### Maximum shift of a host atom and density of states near the Fermi level of point defects in crystals that contain hafnium, calculated values

For this sheet I ran r2SCAN calculations in the unnamed code on 14 point defects in crystals that contain hafnium. The table gives the resulting maximum shift of a host atom and density of states near the Fermi level.

| crystal | crystal structure | defect | max. shift of a host atom (Å) | DOS within 0.4 eV of the Fermi level (states/eV per atom) |
|---|---|---|---|---|
| HfZn2 | cubic Laves | O interstitial, cell of 25 atoms | 0.347 | 0.662 |
| HfNi2Si2 | I4/mmm | Hf vacancy, cell of 24 atoms | 0.071 | 0.565 |
| Hf3GaC | Cmcm | Hf interstitial, cell of 31 atoms | 0.807 | 0.474 |
| Hf2Ti2NbN5 | R3m | Hf-on-Nb antisite, cell of 40 atoms | 0.126 | 0.359 |
| Hf3Ti3C2N4 | Cm | C vacancy (next to 4 Hf and 2 Ti), cell of 35 atoms | 0.145 | 0.326 |
| Hf2TiCN2 | I4/mmm | C vacancy, cell of 29 atoms | 0.129 | 0.291 |
| ZrHf2C3 | P-3m1 | Zr vacancy, cell of 23 atoms | 0.104 | 0.284 |
| HfP | P6_3/mmc | P-on-Hf antisite, cell of 32 atoms | 0.098 | 0.280 |
| HfH2 | I4/mmm | N interstitial, cell of 25 atoms | 0.156 | 0.239 |
| Zr2HfTiSi8 | Cm | Si vacancy (site 7 of 8), cell of 35 atoms | 0.085 | 0.234 |
| ZrHfH4 | Imma | O interstitial, cell of 25 atoms | 2.282 | 0.225 |
| Hf2Ti4C3N3 | C2 | Ti vacancy (site 1 of 2), cell of 35 atoms | 0.159 | 0.215 |
| Hf2CO | R-3m | O interstitial, cell of 29 atoms | 0.452 | 0.206 |
| ZrHfCN | P4/mmm | Zr vacancy, cell of 31 atoms | 0.090 | 0.203 |

Sorting the crystals by maximum shift of a host atom does not bring their density of states near the Fermi level into any recognisable order. Averaged over the 4 crystals that contain zirconium, the density of states near the Fermi level is 0.236 states/eV per atom. The remaining crystals average 0.362 states/eV per atom.